For 12 crystals that contain tin we calculated the density and volume per atom with SevenNet-l3i5 in SevenNet, and the results are in the table below. Unlike the other columns, the mean atomic mass needs no calculation beyond the formula.

| crystal | structure | mean atomic mass (u) | density (g/cm³) | volume per atom (Å³) |
|---|---|---|---|---|
| GeSnPb4 | P4/mmm | 170.02 | 8.47 | 33.315 |
| CdSnTeSe | R3m | 109.42 | 6.47 | 28.104 |
| Ge2Sn | Imma | 87.99 | 5.37 | 27.210 |
| Sn4Se3S | P4/mmm | 92.98 | 5.70 | 27.076 |
| CoAuSn8 | C222 | 120.56 | 8.16 | 24.529 |
| AgSn | NiAs type | 113.29 | 7.87 | 23.915 |
| Si11Sn | Cm | 35.64 | 2.75 | 21.493 |
| Si2Ge2SnC | Imm2 | 55.36 | 4.70 | 19.553 |
| CaSn2O5 | C2/c | 44.69 | 5.08 | 14.615 |
| TiSnN2 | R-3m | 48.65 | 6.43 | 12.571 |
| Ti3SnO8 | Cmmm | 32.53 | 4.83 | 11.187 |
| Si3SnO8 | Pmmm | 27.58 | 4.99 | 9.183 |

The largest volume per atom in the table belongs to GeSnPb4 (33.315 Å³), the smallest volume per atom to Si3SnO8 (9.183 Å³). There is a rough trend that the mean atomic mass is higher where the volume per atom is larger. Ge2Sn and AgSn do not follow this. The volume per atom of Ge2Sn is larger (27.210 Å³ versus 23.915 Å³), but its mean atomic mass of 87.99 u is lower than the 113.29 u of AgSn. The same happens with CdSnTeSe and CoAuSn8. Of the two, CdSnTeSe has the larger volume per atom (28.104 Å³ vs. 24.529 Å³), while its mean atomic mass (109.42 u) is lower than that of CoAuSn8 (120.56 u).